# Films with (0001) faces: electron affinity and ionisation energy

This table covers 10 films with (0001) faces. Listed are electron affinity and ionisation energy, calculated at the LAK level with VASP. Structural relaxation was done separately, with PBE, before these runs.

```
crystal          crystal structure                     film  electron affinity (eV)  ionisation energy (eV)
Sn3N4(0001)                 P6_3/m                    5.2 Å                    5.70                     5.8
Rh2S3(0001)                   R-3c                    5.3 Å                    5.02                     5.2
Lu2SO2(0001)                     –   12 Å, S at the surface                    4.82                     7.7
Lu2SeO2(0001)                    –  12 Å, Se at the surface                    4.76                     6.3
SiO2(0001)                  P3_221                    9.2 Å                    4.62                     8.8
Ge(0001)                  P6_3/mmc         20.0 Å, H-capped                    3.87                     4.5
Mg2TiGeO6(0001)                  –   9 Å, Ge at the surface                    3.69                     7.6
Mg2TiSnO6(0001)                  –   9 Å, Sn at the surface                    3.42                     6.0
Lu2O3(0001)                      –   12 Å, O at the surface                    2.55                     7.1
Al2O3(0001)                   R-3c                    8.7 Å                    1.60                     7.0
```

SiO2(0001) has the highest ionisation energy, 8.8 eV, and Ge(0001) the lowest, 4.5 eV. Across these crystals, electron affinity and ionisation energy vary without a clear connection. Mean ionisation energy is 7.2 eV for the 7 crystals that contain oxygen and 5.2 eV for the rest.